**Comparing minimum direct gap and electron affinity across films that contain iodine**

In this section we compare 14 films that contain iodine. With HSE06@PBE in GPAW, we calculate their minimum direct gap and electron affinity, which the table lists. The crystal structures come from an earlier relaxation with r2SCAN.

| crystal | crystal structure | film | minimum direct gap (eV) | electron affinity (eV) |
|---|---|---|---|---|
| BiSI(010) | Pnma | 8.3 Å | 3.0 | 3.7 |
| CsK2I3(001) | – | 12 Å, K at the surface | 4.5 | 1.9 |
| Rb2PtI6(111) | Fm-3m | 6.4 Å | 1.8 | 4.4 |
| CsICl2(10-10) | R-3m | 5.4 Å | 3.2 | 3.4 |
| InI(001) | Cmcm | 7.0 Å | 2.6 | 3.2 |
| RbAuI3(100) | C2/m | 11.7 Å | 1.4 | 4.4 |
| Rb2ICl(110) | P4/mmm | 8.8 Å | 4.5 | 1.5 |
| KIO3(11-20) | R3m | 9.2 Å | 4.4 | 2.6 |
| TlI(110) | CsCl type | 8.9 Å | 2.6 | 3.6 |
| Cd2PI(11-20) | P3m1 | 8.7 Å | 2.1 | 3.7 |
| CaI2(001) | Pnnm | 4.5 Å | 5.2 | 2.2 |
| CsI3(001) | Pnma | 10.1 Å | 2.8 | 3.8 |
| CsAg2I3(001) | – | 12 Å, Ag at the surface | 1.9 | 5.3 |
| BiSeI(010) | Pnma | 4.2 Å | 2.9 | 3.8 |

CaI2(001) has the largest minimum direct gap in the table (5.2 eV), and RbAuI3(100) has the smallest minimum direct gap (1.4 eV). As a rule, the table shows a smaller electron affinity for crystals whose minimum direct gap is larger. The trend breaks for BiSI(010) and InI(001). Although the minimum direct gap of BiSI(010) is larger (3.0 eV, compared with 2.6 eV for InI(001)), the electron affinity of BiSI(010) is larger (3.7 eV, compared with 3.2 eV).